Density and lattice parameter a for a set of crystals of space group Pn-3m that contain silicon

Below are 7 crystals of space group Pn-3m that contain silicon. Their density and lattice parameter a were calculated using PBE as implemented in VASP.

| crystal | density (g/cm³) | a (Å) |
|---|---|---|
| Ti2Si3 | 3.0 | 5.8664 |
| Si2Se | 2.5 | 5.6622 |
| SiO2 | 3.6 | 3.8080 |
| HfSi2B2 | 4.9 | 5.5791 |
| Si2N | 3.1 | 4.2015 |
| TaSi2 | 4.4 | 5.6477 |
| SiB2 | 1.8 | 4.4924 |

Of these crystals, Ti2Si3 has the largest lattice parameter a, at 5.8664 Å, whilst SiO2 has the smallest lattice parameter a, at 3.8080 Å. The lattice parameter a and the density do not appear to be related here in any clear way.